This table collects electron affinity and surface energy for 19 films that contain strontium, each calculated with PBEsol in the unnamed code.

| crystal | crystal structure | film | electron affinity (eV) | surface energy (J/m²) |
|---|---|---|---|---|
| KSrCO3F(11-20) | P-6m2 | 10.5 Å | 1.749 | 0.449 |
| SrCaSbI(110) | P4/mmm | 6.6 Å | 3.132 | 0.268 |
| SrCuAs(11-20) | P6_3/mmc | 6.3 Å | 3.616 | 1.037 |
| Sr3SiO(001) | Pnma | 14.1 Å | 1.656 | 0.634 |
| SrAgBiSe3(010) | P2_1/m | 8.4 Å | 3.844 | 0.521 |
| SrCu2SiS4(100) | I-42m | 9.2 Å | 3.555 | 0.430 |
| Sr5TeSe4(100) | I4/m | 19.9 Å | 2.618 | 0.538 |
| Sr2Ca2Bi2O(100) | Imm2 | 9.6 Å | 2.701 | 0.724 |
| SrZnO2(010) | Pnma | 6.6 Å | 3.242 | 0.987 |
| SrTa2O6(11-20) | P-31m | 5.3 Å | 2.326 | 0.777 |
| SrCa4O5(010) | C2/m | 6.8 Å | 1.315 | 1.409 |
| SrTiO3(100) | I4/mcm | 5.5 Å | 2.376 | 0.975 |
| SrHfO3(001) | Pnma | 11.5 Å | 2.036 | 1.325 |
| SrS3(100) | Aea2 | 6.7 Å | 3.685 | 0.309 |
| SrCaTe2(110) | P4/mmm | 9.7 Å | 2.835 | 0.335 |
| SrNiO2(001) | Cmcm | 7.4 Å | 3.183 | 1.032 |
| SrO2(100) | Cmcm | 7.7 Å | 1.615 | 0.408 |
| Sr2ZnAsP(110) | Cmc2_1 | 8.2 Å | 1.968 | 0.928 |
| SrN6(010) | Fddd | 11.5 Å | 2.256 | 0.344 |

SrCa4O5(010) and SrCaSbI(110) mark the two ends of the range in surface energy, with 1.409 J/m² and 0.268 J/m². The surface energy and the electron affinity of these crystals vary independently, as far as the table shows. For the 10 entries that contain oxygen, the mean surface energy comes to 0.872 J/m², while the rest come to 0.523 J/m².